Band gaps across crystals that contain zirconium

Below are band gaps of 6 crystals that contain zirconium. None of the values is measured. They were computed in FLEUR with LDA. Structure relaxation used a different method: PBEsol. The mean atomic mass column needs no calculation. The formula alone fixes it.

```
crystal     structure  mean atomic mass (u)  band gap (eV)
ZrPtSi         P4_222                   105           0.00
ZrHfSi2          Pmmn                    81           0.00
Zr2Ta            P3m1                   121           0.00
Zr2HfO6        I4/mmm                    51           3.30
SrZrHfPbO6        I-4                    66           3.36
Ba2ZrGeO6       Fm-3m                    53           3.84
```

The trend is negative. A larger band gap usually comes with a lower mean atomic mass. SrZrHfPbO6 goes against this trend. Its band gap is larger than that of Zr2HfO6, 3.36 eV against 3.30 eV. Yet its mean atomic mass is higher, 66 u against 51 u. Split the table by whether the crystals contain oxygen. The 3 that do average 3.50 eV in band gap. The rest average 0.00 eV.